Comparing distance to the site's neighbours and density of states near the Fermi level in point defects in crystals that contain vanadium

Here we look at 15 point defects in crystals that contain vanadium. For each one, the table gives the distance to the site's neighbours and density of states near the Fermi level, calculated with r2SCAN using GPAW 26.7.0.

| crystal | crystal structure | defect | mean distance to neighbours (Å) | DOS within 0.4 eV of the Fermi level (states/eV per atom) |
|---|---|---|---|---|
| Nb2VN3 | P-6m2 | 25% Ta | 2.20 | 0.162 |
| TaVN2 | Cm | 16.7% C | 2.09 | 0.170 |
| TiVSi4 | P2_1/m | 12.5% Zn | 2.72 | 0.320 |
| TaNbVC3 | P3m1 | Mo-doped, cell of 24 atoms | 2.18 | 0.376 |
| TaVC | P-3m1 | Mo-doped, cell of 24 atoms | 2.11 | 0.403 |
| Ta2VC3 | I4/mmm | 25% Sc | 2.22 | 0.414 |
| VB2 | P6/mmm | P-doped, cell of 24 atoms | 1.87 | 0.429 |
| Ti3VAl2C2 | P3m1 | 25% N | 2.06 | 0.443 |
| VSi2 | P6_222 | 16.7% Ge | 2.60 | 0.444 |
| V2AlC | P6_3/mmc | 12.5% Zn | 2.81 | 0.538 |
| TiVSi2 | Pmmm | 25% W | 2.74 | 0.597 |
| VN | NiAs type | 25% S | 2.35 | 0.640 |
| V3Sn | Pm-3n | 16.7% Mo | 2.89 | 1.082 |
| HfV2 | cubic Laves | 25% W | 3.00 | 1.699 |
| ZrV2 | cubic Laves | Hf-doped, cell of 24 atoms | 3.05 | 1.991 |

There is a tendency in the table: where the distance to the site's neighbours is larger, the density of states near the Fermi level is usually higher as well. It is a tendency, not a strict law, so some crystals may not follow it. Nb2VN3 with 25% Ta does not follow this pattern. Its distance to the site's neighbours of 2.20 Å is larger than the 1.87 Å of P-doped VB2, yet its density of states near the Fermi level, 0.162 states/eV per atom, is lower than that of P-doped VB2 (0.429 states/eV per atom). Let us look at one more case that does not follow the pattern. For TiVSi4 with 12.5% Zn the distance to the site's neighbours is 2.72 Å and for Ti3VAl2C2 with 25% N it is 2.06 Å, so TiVSi4 with 12.5% Zn has the larger distance to the site's neighbours. Even so, its density of states near the Fermi level of 0.320 states/eV per atom is lower than the value of 0.443 states/eV per atom for Ti3VAl2C2 with 25% N.